# Computed band gaps for crystals that contain oxygen

Using VASP at the r2SCAN+rVV10 level, we calculated the band gaps of 19 crystals that contain oxygen. The table summarizes the results. The structures used here were obtained from an earlier relaxation with PBE. The mean atomic mass is not a calculated result but follows from the chemical formula.

| crystal | structure | mean atomic mass (u) | band gap (eV) |
|---|---|---|---|
| HfTiPb2O6 | Amm2 | 73.7 | 2.64 |
| HfSnO4 | P-4m2 | 60.2 | 2.23 |
| SrSnO2 | R3m | 59.6 | 2.12 |
| WO3 | ReO3 type | 58.0 | 0.89 |
| TaNbO4 | Cmmm | 56.3 | 0.00 |
| ZrHfO4 | P-4m2 | 55.6 | 4.78 |
| Ta2NbVO8 | Cmm2 | 52.8 | 0.00 |
| Ba3Ti2SnO9 | Amm2 | 51.4 | 2.70 |
| ZrHfTiO6 | P3m1 | 46.0 | 2.20 |
| Zn5CdO6 | P3m1 | 44.6 | 0.52 |
| ZrNbO4 | P-4m2 | 41.4 | 0.00 |
| YMn2O4 | C2/c | 37.5 | 0.93 |
| TaNbP2O10 | P4mm | 35.4 | 3.61 |
| ZrTiO4 | P-4m2 | 33.8 | 2.73 |
| Li2MgSb2O7 | I4/mmm | 32.8 | 1.39 |
| SrCaTi2O6 | P4/mmm | 31.9 | 2.21 |
| ZnSiO3 | C2/m | 28.3 | 3.21 |
| TiVO4 | Cmmm | 27.1 | 0.00 |
| Si2CO6 | C222 | 18.2 | 6.40 |

The mean atomic mass varies without a discernible dependence on the band gap. With similar band gaps of 2.23 eV and 2.21 eV, HfSnO4 and SrCaTi2O6 still differ markedly in mean atomic mass: 60.2 u against 31.9 u.